### Table of effective electron mass and band gap for crystals of four elements

Here 6 crystals of four elements are listed with effective electron mass and band gap. These values were calculated in VASP 6.6.1 with TPSS. Before these calculations, all structures were relaxed with HSE06.

| crystal | structure | electron mass (mₑ) | band gap (eV) |
|---|---|---|---|
| AlGaCu2O4 | P2/c | 0.6 | 1.48 |
| AlGaCu2O4 | P2/m | 0.6 | 1.48 |
| MgSiSbAs | P-4 | 0.5 | 1.01 |
| ZnCdSi2As4 | I-4 | 0.1 | 1.01 |
| MgSiSbAs | I2_12_12_1 | 0.2 | 0.76 |
| BaSrPb2O6 | Imm2 | 0.4 | 0.49 |

The effective electron mass and the band gap tend to rise together in this table. One exception is BaSrPb2O6. Its effective electron mass of 0.4 mₑ exceeds the 0.1 mₑ of ZnCdSi2As4. Its band gap, 0.49 eV, is nevertheless smaller than the 1.01 eV of ZnCdSi2As4.